## Results for crystals of space group P3m1 that contain sulfur: band gaps

For 11 crystals of space group P3m1 that contain sulfur, the band gaps were computed at the WC level in Quantum ESPRESSO and are listed here. All calculations started from structures that had been relaxed with r2SCAN. The mean atomic mass was not a result of the calculations. It follows from the formula. Calculated with WC, band gaps are usually below the measured ones.

```
crystal	band gap (eV)	mean atomic mass (u)
Mg5HgS6	1.28	43
Zn2BeSeS2	1.82	47
MgCdS2	1.79	50
BaTiS3	0.66	56
Zn5HgS6	0.81	60
BeCd2SeS2	0.77	63
Mg2Cd4Se3S3	0.88	69
Cd5HgS6	0.50	80
ZnCd5Se3S3	0.52	80
Cd2HgS3	0.21	87
BePb2SeS2	0.60	94
```

As a tendency, a higher mean atomic mass went with a smaller band gap in this table. Comparing Mg2Cd4Se3S3 with BaTiS3 gave an exception. Mg2Cd4Se3S3 had a higher mean atomic mass, 69 u against 56 u, and still a band gap that was larger, 0.88 eV against 0.66 eV.